In this section we compare 8 crystals of space group Cm. With r2SCAN in VASP 6.6.1, we calculate their band gaps, which the table lists. Before these calculations, we relax the crystal structures with PBEsol. The mean atomic mass does not come from the calculations. It follows directly from the chemical formula.

\begin{tabular}{lrr}
\hline
crystal & mean atomic mass (u) & band gap (eV) \\
\hline
ZnCdO2 & 52 & 0.5 \\
Nb3SbO10 & 40 & 2.9 \\
Zn3Hg2Te3S2 & 104 & 0.0 \\
AlInB10As12 & 48 & 0.4 \\
Al3Ga3Sb2P4 & 55 & 1.1 \\
AlGa5N6 & 38 & 2.7 \\
Ba3SrCu4O8 & 55 & 0.0 \\
HfTiN2O & 54 & 1.9 \\
\hline
\end{tabular}

With a mean atomic mass of 55 u for Ba3SrCu4O8 and 54 u for HfTiN2O, the two crystals are almost equal in this respect, yet the band gap is 0.0 eV for Ba3SrCu4O8 and 1.9 eV for HfTiN2O. Most crystals follow one pattern here: the higher the mean atomic mass, the smaller the band gap. Al3Ga3Sb2P4 does not follow this trend. Its mean atomic mass is higher than that of AlInB10As12 (55 u against 48 u), but its band gap is larger (1.1 eV against 0.4 eV).